## Extinction coefficient at 193 nm and reflectance at 589 nm in crystals of four elements

This table gives calculated extinction coefficient at 193 nm and reflectance at 589 nm of 14 crystals of four elements. The calculations were done with PBEsol (shifted to the HSE06 gap) in VASP.

| crystal | extinction coefficient at 193 nm | reflectance at 589 nm (%) |
|---|---|---|
| LaLu4Y3O12 (Pm) | 0.002 | 11.82 |
| LaLu2YO6 (Pmn2_1) | 0.012 | 11.96 |
| LaLuAl2O6 (P-3m1) | 0.219 | 10.22 |
| K3NaH4S4 (P1) | 0.304 | 5.57 |
| KNa3H4S4 (P1) | 0.340 | 6.26 |
| LaScAl2O6 (P-3m1) | 0.515 | 10.97 |
| LaAl2BiO6 (P-3m1) | 0.981 | 13.22 |
| Lu2NbVO8 (C2) | 1.033 | 15.56 |
| ZrWMoO8 (Cm) | 1.152 | 12.46 |
| ZrZnAg2Se4 (I-42m) | 1.250 | 26.30 |
| Na2AlBS4 (I-4) | 1.457 | 14.29 |
| AlAg2BS4 (I-4) | 1.814 | 19.85 |
| ZrZnCu2Se4 (I-42m) | 1.876 | 30.31 |
| AlGaSbAs (Pmm2) | 2.836 | 36.02 |

At 2.836, the extinction coefficient at 193 nm of AlGaSbAs is the highest in the table. At 0.002, that of LaLu4Y3O12 is the lowest. Extinction coefficient at 193 nm and reflectance at 589 nm mostly change together, with higher extinction coefficients at 193 nm going along with higher reflectances at 589 nm.

The trend does not always hold. K3NaH4S4 has a higher extinction coefficient at 193 nm than LaLu4Y3O12 (0.304 against 0.002), yet its reflectance at 589 nm is lower: 5.57 % compared with 11.82 %. The 5 crystals that contain lanthanum have a mean extinction coefficient at 193 nm of 0.346, the others one of 1.340.